### Product of resistivity and mean free path, Drude plasma energy, Fermi velocity and density of states near the Fermi level of crystals of two elements

The table below holds product of resistivity and mean free path, Drude plasma energy, Fermi velocity and density of states near the Fermi level for 9 crystals of two elements. All values were calculated with r2SCAN+SOC using the unnamed plane-wave code. Crystal structures were relaxed with PBEsol before these calculations.

\begin{tabular}{lrrrrr}
\hline
crystal & structure & resistivity × mean free path (×10⁻¹⁶ Ω m²) & Drude plasma energy (eV) & mean Fermi velocity (×10⁵ m/s) & DOS within 0.2 eV of the Fermi level (states/eV per atom) \\
\hline
YGa2 & P6/mmm & 15.16 & 4.9 & 6.93 & 0.4 \\
YB2 & P6/mmm & 12.05 & 5.3 & 6.54 & 0.3 \\
YSi2 & P6/mmm & 7.76 & 7.1 & 7.17 & 0.6 \\
TiPt & Pmma & 9.63 & 4.7 & 3.66 & 0.8 \\
LuBr2 & fluorite & 14.78 & 3.6 & 3.04 & 1.0 \\
LuH2 & fluorite & 13.73 & 5.3 & 7.72 & 0.2 \\
YC2 & P6/mmm & 6.31 & 7.8 & 6.28 & 0.4 \\
PtMo & Pmma & 10.06 & 5.0 & 3.87 & 0.7 \\
LuN2 & fluorite & 5.10 & 6.8 & 3.47 & 1.2 \\
\hline
\end{tabular}

Range of Drude plasma energy: from 3.6 eV for LuBr2 to 7.8 eV for YC2. In most rows a higher Drude plasma energy goes with a smaller product of resistivity and mean free path. Exception: LuH2 has the higher Drude plasma energy (5.3 eV vs 4.7 eV for TiPt), but its product of resistivity and mean free path is larger (13.73 ×10⁻¹⁶ Ω m² vs 9.63 ×10⁻¹⁶ Ω m²). The 4 crystals that contain yttrium average 6.3 eV in Drude plasma energy. The others average 5.1 eV.